# Results for crystals of two elements: band gaps

For 10 crystals of two elements, the band gaps were computed at the r2SCANh level in VASP 6.6.1 and are listed here. Before these calculations, all structures had already been relaxed with PBEsol. The mean atomic mass needed no calculation beyond the formula.

\begin{tabular}{lrrr}
\hline
crystal & structure & mean atomic mass (u) & band gap (eV) \\
\hline
Cu2O & Pn-3m & 47.70 & 1.68 \\
SiO2 & Fd-3m & 20.03 & 6.84 \\
BaTe & rock salt & 132.47 & 2.34 \\
TiO2 & P6\_3/mmc & 26.62 & 4.63 \\
AlN & wurtzite & 20.49 & 5.53 \\
Li2Te & antifluorite & 47.16 & 3.40 \\
Si3N4 & I-43d & 20.04 & 5.51 \\
SiO2 & P6\_3/mmc & 20.03 & 6.85 \\
K2Te & antifluorite & 68.60 & 3.17 \\
CdSe & zinc blende & 95.69 & 1.64 \\
\hline
\end{tabular}

The band gap and the mean atomic mass mostly moved in opposite directions: where the band gap was larger, the mean atomic mass was usually lower. Comparing BaTe with Cu2O gave an exception. BaTe had a larger band gap, 2.34 eV against 1.68 eV, and still a mean atomic mass that was higher, 132.47 u against 47.70 u.

Taking only the 3 crystals that contain silicon gave a mean band gap of 6.40 eV. The other crystals averaged 3.20 eV. At the top of the range for band gap was SiO2 (P6_3/mmc) with 6.85 eV. At the bottom was CdSe with 1.64 eV.